Films that contain tin: ionisation energy, electron affinity and surface energy relative to the bulk and H2

Below are the calculated ionisation energy, electron affinity and surface energy relative to the bulk and H2 of 11 films that contain tin. The calculations used PBE as implemented in Quantum ESPRESSO.

```
crystal          crystal structure              film  ionisation energy (eV)  electron affinity (eV)  surface energy against bulk and H2 (J/m²)
SnC(110)               zinc blende   3.6 Å, H-capped                     5.0                   2.106                                      -0.26
Si3Sn(11-20)                  P3m1   4.1 Å, H-capped                     5.5                   2.865                                       0.13
Si2GeSn(11-20)                P3m1   6.2 Å, H-capped                     5.1                   3.108                                       0.17
Ge3Sn(11-20)                  P3m1   6.3 Å, H-capped                     5.0                   3.321                                       0.32
Si3GeSn2(11-20)               P3m1   6.3 Å, H-capped                     4.7                   3.368                                       0.17
Si2Ge3Sn(11-20)               P3m1   8.2 Å, H-capped                     4.6                   3.505                                       0.16
GeSn(010)                     Imm2   6.6 Å, H-capped                     4.6                   3.832                                       0.40
Si2GeSn3(010)                 Imm2   6.5 Å, H-capped                     4.3                   3.983                                       0.33
Ge2Sn(010)                    Imm2   6.4 Å, H-capped                     4.7                   3.987                                       0.43
SiSn(0001)                   P-6m2  21.1 Å, H-capped                     4.4                   4.240                                       0.42
SiGeSn2(001)                  C2/m  22.5 Å, H-capped                     4.3                   4.272                                       0.69
```

Crystals with a higher surface energy relative to the bulk and H2 tend to have a larger electron affinity as well, though not in every case. A departure from this pattern is seen for Ge3Sn(11-20) and Si2Ge3Sn(11-20). Their surface energies relative to the bulk and H2 are 0.32 J/m² and 0.16 J/m², so Ge3Sn(11-20) has the higher surface energy relative to the bulk and H2, but the electron affinities are 3.321 eV and 3.505 eV, so the electron affinity of Ge3Sn(11-20) is smaller. In surface energy relative to the bulk and H2, the table spans from SnC(110), at -0.26 J/m², up to SiGeSn2(001), at 0.69 J/m².